# Table of band gap, electron affinity and ionisation energy for films with (010) faces

For 9 films with (010) faces, the table gives the band gap, electron affinity and ionisation energy calculated with PBEsol in CP2K. All calculations start from structures relaxed with r2SCAN.

\begin{tabular}{lrrrrr}
\hline
crystal & crystal structure & film & band gap (eV) & electron affinity (eV) & ionisation energy (eV) \\
\hline
HgP4(010) & P2\_1/c & 13.0 Å & 0.423 & 4.6 & 5.01 \\
TaNbO5(010) & P2\_1/m & 9.6 Å & 1.940 & 4.3 & 6.19 \\
Na3In2CoO6(010) & C2/m & 4.7 Å & 0.291 & 3.2 & 3.54 \\
Ge2Sb2Te5(010) & Cm & 6.0 Å & 0.782 & 3.9 & 4.66 \\
RbK2Cl3(010) & Immm & 9.5 Å & 4.856 & 1.3 & 6.13 \\
Al2In3As3P2(010) & Cm & 4.1 Å & 1.816 & 3.6 & 5.43 \\
CsO(010) & Immm & 12.7 Å & 0.818 & 1.1 & 1.89 \\
Ge2SiN4(010) & P2\_1/m & 7.6 Å & 0.950 & 4.9 & 5.87 \\
AlGa2InP4(010) & Cm & 9.8 Å & 1.541 & 4.0 & 5.59 \\
\hline
\end{tabular}

- The table shows a tendency for a larger band gap to go along with a higher ionisation energy.
- Al2In3As3P2(010) and Ge2SiN4(010) go against this tendency. The band gap of Al2In3As3P2(010) is larger (1.816 eV against 0.950 eV), but its ionisation energy is lower (5.43 eV against 5.87 eV).
- Band gap ranges from 0.291 eV for Na3In2CoO6(010) to 4.856 eV for RbK2Cl3(010).